# Copper-doped crystals that contain fluorine: maximum atomic spin moment and gap between filled and empty levels

This table holds calculated values of the maximum atomic spin moment and gap between filled and empty levels for 7 copper-doped crystals that contain fluorine. All calculations used PBEsol and were run in GPAW 26.7.0.

```
crystal	crystal structure	defect	max. spin moment of an atom (μB)	gap between filled and empty levels (eV)
KMnF3	cubic perovskite	Cu-doped, cell of 40 atoms	4.37	0.00
CoF2	P4_2/mnm	Cu-doped, −1.6% biaxial strain in the (001) plane, cell of 24 atoms	2.70	0.00
NiPtF4	Cmmm	Cu-doped, cell of 24 atoms	1.46	0.00
MgF2	P4_2/mnm	Cu-doped, cell of 24 atoms	0.75	0.10
CaF2	fluorite	Cu-doped, cell of 24 atoms	0.72	0.70
Cd2HgF6	P-3m1	Cu-doped, cell of 36 atoms	0.71	0.61
PbF2	Immm	Cu-doped, +1.6% biaxial strain in the (110) plane, cell of 24 atoms	0.70	0.54
```

In most cases, the crystal with the larger maximum atomic spin moment has the smaller gap between filled and empty levels. Against the tendency, the gap between filled and empty levels of Cu-doped CaF2 is larger than that of Cu-doped PbF2 (0.70 eV against 0.54 eV), even though Cu-doped CaF2 has the larger maximum atomic spin moment (0.72 μB against 0.70 μB).